Listed here are 19 crystals that contain scandium together with their bulk modulus and effective electron mass, which were obtained from PBE calculations in VASP.

| crystal | structure | bulk modulus (GPa) | electron mass (mₑ) |
|---|---|---|---|
| LiScBi2O7 | C2 | 78.57 | 0.50 |
| YSc2AlN4 | C2/m | 184.75 | 0.29 |
| ScAl2InN4 | P-42m | 158.15 | 0.26 |
| BaScAlB2O7 | R3 | 77.24 | 0.58 |
| Cs2KScH6 | Fm-3m | 17.10 | 0.82 |
| KScPBr | R3m | 33.63 | 1.43 |
| ScAlIn2N4 | P2/m | 186.09 | 0.14 |
| Sc2CdS4 | I-4 | 23.33 | 0.81 |
| ScInN2 | P4/mmm | 177.54 | 0.09 |
| ScInPN | P3m1 | 86.61 | 0.93 |
| LaScAl2O6 | P-3m1 | 164.93 | 0.41 |
| Y2ScAlO6 | R-3 | 142.66 | 0.87 |
| ScGa2BiO6 | R3 | 134.17 | 0.71 |
| ScAlAs2 | P3m1 | 58.22 | 0.74 |
| Sc5InN6 | R32 | 155.32 | 0.56 |
| Sc4AlInN6 | C2/m | 195.91 | 0.47 |
| Sc2AlInN4 | Pmmm | 193.57 | 0.26 |
| Sc3InN4 | Pm-3m | 188.31 | 0.31 |
| BaSc2B2O7 | R32 | 68.79 | 0.63 |

The smallest effective electron mass is found for ScInN2 (0.09 mₑ), the largest effective electron mass for KScPBr (1.43 mₑ). Crystals with a larger effective electron mass tend to have a lower bulk modulus. This does not hold for Y2ScAlO6 compared with BaSc2B2O7. With a larger effective electron mass, 0.87 mₑ versus 0.63 mₑ, Y2ScAlO6 nonetheless has a higher bulk modulus, 142.66 GPa versus 68.79 GPa. On average, crystals that contain nitrogen (9 of them) show an effective electron mass of 0.37 mₑ, and the others one of 0.75 mₑ.